Listed are 8 crystals that contain nickel with their net spin moment per atom, formation energy and density, all calculated with PBEsol as implemented in VASP.

```
crystal      structure  net moment per atom (μB)  formation energy (eV/atom)  density (g/cm³)
Fe2CoNiB4         Pmm2                     0.153                       −0.43             7.36
VNi2Pd3Si3        Amm2                     0.130                       −0.51             8.15
Fe8Ni3Pt         P-3m1                     1.910                        0.09             9.76
CoNi2Mo2          I4mm                     0.327                        0.06             9.90
Co3NiRh           Imm2                     1.246                        0.05            10.08
Ni6PdPt           Pmm2                     0.579                        0.00            11.70
Co4NiPt3B4        Amm2                     0.354                       −0.15            12.84
Fe2Co2NiPt3       I4mm                     1.292                       −0.06            14.45
```

As a rule, though not strictly, net spin moments per atom and formation energies rise together in this table. The tendency does not hold for Fe2Co2NiPt3 and CoNi2Mo2. With a larger net spin moment per atom (1.292 μB against 0.327 μB), Fe2Co2NiPt3 still has a lower formation energy (−0.06 eV/atom against 0.06 eV/atom). The mean net spin moment per atom is 1.118 μB for the 3 crystals that contain iron and 0.527 μB for all others. Among these crystals, the largest net spin moment per atom belongs to Fe8Ni3Pt and the smallest net spin moment per atom to VNi2Pd3Si3.